Below you will find 6 crystals that contain boron. Their effective electron mass, band gap, mean nearest-neighbour distance and effective hole mass were computed with PBE in VASP 6.6.1.

```
crystal,electron mass (mₑ),band gap (eV),mean nearest-neighbour distance (Å),hole mass (mₑ)
Al2GaBAs4 (Pm),0.2,0.42,2.30,0.2
BP (R-3m),0.4,0.78,1.87,0.3
Al3BP4 (Cm),0.3,0.83,2.19,0.4
AlGa2B3P3N3 (P31m),0.3,0.71,1.78,0.4
Al5BN6 (P3m1),0.3,4.01,1.81,0.8
AgBS2 (I-42d),0.4,2.06,2.11,0.8
```

Crystals with a larger effective hole mass tend to have a larger band gap as well, though not in every case. Compare AlGa2B3P3N3 with BP: AlGa2B3P3N3 has a larger effective hole mass (0.4 mₑ versus 0.3 mₑ), and still its band gap of 0.71 eV is smaller than the 0.78 eV of BP.

The mean band gap is 0.77 eV for the 3 crystals that contain phosphorus and 2.16 eV for all others. Al5BN6 comes out on top in band gap, at 4.01 eV, while Al2GaBAs4 sits at the bottom with 0.42 eV.